Fermi velocity, lattice parameter c, density and volume per atom of crystals with the hcp structure

The Fermi velocity, lattice parameter c, density and volume per atom shown here for 10 crystals with the hcp structure were not measured but calculated, with MS2 as implemented in VASP.

```
crystal  mean Fermi velocity (×10⁵ m/s)   c (Å)  density (g/cm³)  volume per atom (Å³)
Li                                 7.84  5.0347              0.6                  20.0
La                                 3.57  5.9961              6.4                  36.3
Zr                                 3.60  5.1377              6.5                  23.2
Cd                                14.46  5.6361              8.8                  21.2
Mo                                 5.37  4.8936             10.0                  15.9
Lu                                 3.26  5.2856             10.5                  27.6
Pd                                 2.94  4.6041             12.1                  14.7
Hf                                 3.86  4.9839             13.7                  21.6
Au                                13.01  4.7982             19.3                  16.9
Ir                                 5.57  4.4004             22.8                  14.0
```

A tendency was apparent for the lattice parameter c to be smaller in crystals whose density was higher. A comparison of Cd and Li gave a contrary result: Cd had a higher density (8.8 g/cm³, against 0.6 g/cm³ for Li), but its lattice parameter c was larger (5.6361 Å, against 5.0347 Å). The density was highest for Ir, at 22.8 g/cm³, and lowest for Li, at 0.6 g/cm³.